Table of density, density of states near the Fermi level and lattice parameter a for crystals with the antifluorite structure

Calculated with r2SCAN+D4 in VASP, the density, density of states near the Fermi level and lattice parameter a of 6 crystals with the antifluorite structure are set out below.

```
crystal  density (g/cm³)  DOS within 0.2 eV of the Fermi level (states/eV per atom)  a (Å)
Al2Cu              4.189                                                      0.267   5.71
Zn2Si              5.363                                                      0.188   5.82
Cu2O               7.249                                                      1.317   5.08
Al2Au              7.768                                                      0.293   5.99
Ga2Au              9.978                                                      0.287   6.07
In2Au             10.089                                                      0.332   6.55
```

- There is a general tendency for a larger lattice parameter a to be accompanied by a higher density.
- Compare Al2Cu with Cu2O: the lattice parameter a is 5.71 Å for Al2Cu and 5.08 Å for Cu2O, so larger for Al2Cu, whereas the density of Al2Cu, 4.189 g/cm³, is lower than that of Cu2O, 7.249 g/cm³.
- Averaged over the 3 crystals that contain gold, the density is 9.278 g/cm³. For the others the mean is 5.600 g/cm³.
- Down the group the density increases without interruption (Al2Au 7.768 g/cm³, Ga2Au 9.978 g/cm³, In2Au 10.089 g/cm³).